### Calculated volume per atom, formation energy and density of crystals that contain nickel

Calculations with PBE in Quantum ESPRESSO 7.5 have given us the volume per atom, formation energy and density of 10 crystals that contain nickel, which are set out in the table below. The mean atomic mass in the table is not a result of the calculations but follows directly from the formula.

| crystal | volume per atom (Å³) | mean atomic mass (u) | formation energy (eV/atom) | density (g/cm³) |
|---|---|---|---|---|
| BaNi2As2 (I4/mmm) | 20.453 | 81 | -0.6446 | 6.57 |
| In3Ni2 (P-3m1) | 18.293 | 92 | -0.1618 | 8.38 |
| YNi2 (cubic Laves) | 15.458 | 69 | -0.4175 | 7.39 |
| Al4NiPt (I422) | 15.284 | 60 | -0.5700 | 6.55 |
| Ni3PdSi8 (P4/mmm) | 14.191 | 42 | -0.2964 | 4.95 |
| BaZrNi10 (P6/mmm) | 13.921 | 68 | -0.0500 | 8.11 |
| CoNi4Si10 (I4/mmm) | 13.261 | 38 | -0.3763 | 4.80 |
| TiNiSi (Pnma) | 13.216 | 45 | -0.8405 | 5.64 |
| Zn2AlNi3 (P4/mmm) | 12.085 | 56 | -0.3739 | 7.64 |
| Li3VNi3O8 (R-3m) | 9.382 | 25 | -1.4749 | 4.43 |

The volume per atom ranges from 9.382 Å³ for Li3VNi3O8 up to 20.453 Å³ for BaNi2As2. There is a general tendency for the volume per atom to be larger where the mean atomic mass is higher, even if not every crystal follows it. Against this trend, Zn2AlNi3 combines a higher mean atomic mass than Ni3PdSi8 (56 u versus 42 u) with a volume per atom that is smaller (12.085 Å³ versus 14.191 Å³).